Films with (110) faces that contain indium, with density of states near the Fermi level and mean nearest-neighbour distance

Each of the 13 films with (110) faces that contain indium in this table has its density of states near the Fermi level and mean nearest-neighbour distance given, calculated with PBE in Quantum ESPRESSO.

| crystal | crystal structure | film | DOS within 0.2 eV of the Fermi level (states/eV per atom) | mean nearest-neighbour distance (Å) |
|---|---|---|---|---|
| In4Au(110) | Ccce | 11.4 Å | 0.4 | 2.8450 |
| LiInO(110) | P4/mmm | 4.3 Å | 0.2 | 2.1266 |
| InSn(110) | P4/mmm | 11.7 Å | 0.5 | 3.1682 |
| ZrMnInAu(110) | P4mm | 9.8 Å | 0.8 | 2.7647 |
| LiInCdNi(110) | F-43m | 4.5 Å | 0.6 | 2.6509 |
| In2AgSn(110) | P4/mmm | 7.0 Å | 0.5 | 3.0704 |
| In(110) | bcc | 5.4 Å | 0.7 | 3.2997 |
| Zr2AlInC2N2(110) | – | 9 Å, Al at the surface | 0.2 | 2.1495 |
| ZrInCN(110) | – | 9 Å, In at the surface | 0.2 | 2.2123 |
| GaInSe2(110) | P4/mmm | 11.5 Å | 0.4 | 2.8052 |
| Ba2InBi(110) | Amm2 | 3.6 Å | 0.8 | 3.2929 |
| Zr2GaInC2N2(110) | – | 9 Å, Ga at the surface | 0.3 | 2.1645 |
| Zr2InTlC2N2(110) | – | 9 Å, Tl at the surface | 0.4 | 2.1879 |

Crystals with a higher density of states near the Fermi level mostly have a larger mean nearest-neighbour distance too. ZrMnInAu(110) and InSn(110) go against this. ZrMnInAu(110) has the higher density of states near the Fermi level, 0.8 states/eV per atom to 0.5 states/eV per atom, while its mean nearest-neighbour distance of 2.7647 Å is smaller than the 3.1682 Å of InSn(110).